Calculations with r2SCAN+D3(BJ) in GPAW 26.7.0 supply the lattice parameter a, formation energy and density of 9 crystals of space group Pm that contain sulfur, which the following table sets side by side.

```
crystal	a (Å)	formation energy (eV/atom)	density (g/cm³)
Al2Ga6Te3Se3S2	6.6302	-0.6128	4.607
HfTiSn2Se3S5	6.4172	-1.0240	5.115
HfSnTeS3	6.3220	-1.0241	5.595
ZrSnSe2S2	6.0562	-1.0655	4.867
ReMo3Te4S4	5.9486	-0.5075	7.263
TaWSe2S2	5.7461	-0.9545	8.116
Nb2W2TeSe2S5	5.7285	-0.9382	6.792
Mo4TeSe3S4	5.6338	-0.8433	6.166
ReMoS4	5.5226	-0.7664	6.430
```

Sort the crystals by density, and their lattice parameters a mostly run the other way. Compare ReMo3Te4S4 with Mo4TeSe3S4. The density is higher for ReMo3Te4S4, 7.263 g/cm³ against 6.166 g/cm³, and still the lattice parameter a of ReMo3Te4S4 is larger: 5.9486 Å against 5.6338 Å. The lattice parameter a ranges from 5.5226 Å for ReMoS4 up to 6.6302 Å for Al2Ga6Te3Se3S2.